## Maximum gap near the Fermi level and substitution energy of cadmium-doped crystals

What follows are the calculated maximum gap near the Fermi level and substitution energy of 13 cadmium-doped crystals. The method was PBEsol, and the program was GPAW.

```
crystal	crystal structure	defect	max. gap near the Fermi level (eV)	substitution energy (eV)
Zn4HgTe5	I-4	Cd-doped, cell of 40 atoms	0.89	-0.424
MgZnTe2	P-4m2	Cd-doped, cell of 32 atoms	1.53	-0.018
MgZn3Se2S2	P3m1	Cd-doped, cell of 32 atoms	1.33	0.390
Zn6SeS5	P3m1	Cd-doped, cell of 36 atoms	1.53	0.393
ZnGa2S4	I-4	Cd-doped, cell of 35 atoms	2.32	0.407
ZnS	P6_3mc	Cd-doped, cell of 32 atoms	1.99	0.541
Ga2HgTe4	I-4	Cd-doped, cell of 35 atoms	0.73	0.659
AlGaAg2Se4	I-4	Cd-doped, cell of 32 atoms	0.61	1.017
Zn4GeSnO8	F-43m	Cd-doped, cell of 28 atoms	0.76	1.052
AlGa2As3	P6_3mc	Cd-doped, cell of 36 atoms	0.46	1.070
Ga4Se3S	–	Cd-doped, sheet, cell of 32 atoms	1.47	1.339
TaNbAl2O8	Cm	Cd-doped, cell of 36 atoms	3.08	7.471
Sc2Si2O7	Fd-3m	Cd-doped, cell of 44 atoms	3.71	8.064
```

The substitution energy spans a range from -0.424 eV for Cd-doped Zn4HgTe5 to 8.064 eV for Cd-doped Sc2Si2O7. In this table, the substitution energy and the maximum gap near the Fermi level show no clear relation. The 3 crystals that contain oxygen have a mean substitution energy of 5.529 eV. The others average 0.537 eV.

All defects here are neutral. Their energies assume that atoms are exchanged with the pure elements.